The numbers in this table are calculated, not measured: minimum optical phonon frequency, transverse speed of sound, elastic constant C12 and volume per atom for 8 crystals of four elements, from MACE-MPA-0+D3(BJ) runs in MACE.

| crystal | min. optical phonon at Γ (cm⁻¹) | transverse speed of sound (km/s) | C12 (GPa) | volume per atom (Å³) |
|---|---|---|---|---|
| Mg3Cd3Se5S (P3m1) | 22.0 | 1.8 | 42.53 | 26.9 |
| Zn4Si3GeSb8 (P-4) | 38.4 | 1.8 | 52.60 | 27.5 |
| Al2CuAgSe4 (I-4) | 33.0 | 1.9 | 57.02 | 22.8 |
| BeCdSeS (P3m1) | 65.0 | 2.3 | 48.71 | 21.0 |
| ZrGe2SnO6 (R3m) | 71.8 | 2.8 | 113.97 | 14.3 |
| Lu2YGaO6 (P-6m2) | −90.0 | 2.9 | 141.61 | 13.4 |
| Cd2SiGeN4 (I-4) | 105.0 | 3.2 | 137.09 | 12.5 |
| MgZnGe2O6 (R3) | 135.2 | 3.8 | 141.46 | 10.0 |

On average, the transverse speed of sound is 3.2 km/s for the 3 crystals that contain oxygen and 2.2 km/s for the others. In most cases the crystal with the higher transverse speed of sound has the smaller volume per atom. The table gives the phonon frequencies. Keep in mind that a negative number here is an imaginary frequency, which means the structure is unstable in this form. Whether all of these crystals can be made is not something these calculations tell us, and some of them exist only on paper.